Table of band gaps for crystals that contain aluminium

For this report I calculated the band gaps of 15 crystals that contain aluminium with HSE06@PBE, using GPAW, and the results are collected in the table. The crystal structures used here had already been relaxed with PBEsol. Unlike the other columns, the mean atomic mass comes from the formula and not from the calculations.

```
crystal               mean atomic mass (u)  band gap (eV)
Zn3AlGaN4 (Cc)                       38.76          2.054
Al2Ga3InAs4P2 (P1)                   61.63          1.814
GaAlN2 (Pmn2_1)                      31.18          4.282
Al4Sb2AsP (I-4)                      57.17          1.751
Al3In3SbAs3P2 (P31m)                 69.49          1.483
Ga3AlAs4 (P-43m)                     66.98          1.544
AlGa3In2N6 (P3m1)                    45.82          1.622
RbAlH4 (I-4m2)                       19.41          4.930
Al3In3As2P4 (Cm)                     58.26          2.183
AlGaB2As4 (P-42m)                    52.25          1.322
AlH3 (Pnnm)                           7.50          4.255
CsAlMo2O8 (P-3m1)                    39.98          5.744
Al2O3 (Cmcm)                         20.39          6.406
Al5BP6 (Cm)                          27.63          1.945
AlGaB2N4 (Amm2)                      21.79          4.466
```

As far as I can see, the mean atomic mass tends to be lower where the band gap is larger, with some exceptions. I noticed at least one case that does not fit. With 5.744 eV, the band gap of CsAlMo2O8 is larger than the 4.255 eV of AlH3, but the mean atomic mass of CsAlMo2O8 is higher, at 39.98 u against 7.50 u.